Calculated density and volume per atom of crystals of space group C2/m that contain phosphorus

The values of density and volume per atom in this table are calculated, not measured. They come from PBEsol runs in Quantum ESPRESSO 7.5 for 7 crystals of space group C2/m that contain phosphorus.

```
crystal       density (g/cm³)  volume per atom (Å³)
TaP2                    8.649                  15.5
Ta2Nb5P7                7.792                  15.9
MoP2                    6.123                  14.3
NbP2                    5.495                  15.6
Cu2P2Se7                4.906                  22.8
Sr2CaMgCu4P4            4.708                  18.2
Cu2P2S7                 3.138                  19.9
```

Sorting by density roughly sorts by volume per atom in the opposite direction. The match is not exact. TaP2 has a higher density than MoP2, at 8.649 g/cm³ against 6.123 g/cm³. Yet its volume per atom is larger, at 15.5 Å³ against 14.3 Å³. TaP2 has the larger volume per atom, yet it is denser than MoP2. Its atoms are heavier on average, 81 u against 53 u. Density is mean atomic mass over volume per atom, so this accounts for the difference. The 3 crystals that contain copper have a mean volume per atom of 20.3 Å³. The others have a mean of 15.3 Å³.